### Table of formation energy and Poisson's ratio for crystals that contain silicon

The 14 crystals that contain silicon in the table come with their formation energy and Poisson's ratio. These are PBEsol results from VASP.

| crystal | formation energy (eV/atom) | Poisson's ratio |
|---|---|---|
| Si2P2O (Cmc2_1) | -0.813 | 0.115 |
| Si2GeSnO8 (C2/m) | -2.215 | 0.256 |
| Si3Ge2Sn (Imm2) | 0.084 | 0.236 |
| HfSi3O8 (Immm) | -2.869 | 0.263 |
| WSiAs (P4/nmm) | -0.144 | 0.302 |
| Sr2Si (Pnma) | -0.393 | 0.251 |
| ScNi2Si2 (I4/mmm) | -0.858 | 0.322 |
| TiSi3O8 (Pmmm) | -2.842 | 0.239 |
| CoSi (NiAs type) | -0.457 | 0.391 |
| NbPdSi (Pnma) | -0.765 | 0.313 |
| Si3GeC4 (P-43m) | -0.109 | 0.175 |
| WSiGe (P4/mmm) | -0.212 | 0.187 |
| Fe3Si (Cu3Au type) | -0.307 | 0.359 |
| TiNiSi2 (P4/mmm) | -0.604 | 0.359 |

CoSi has the highest Poisson's ratio here (0.391). Si2P2O has the lowest (0.115). Knowing the formation energy tells little about the Poisson's ratio here.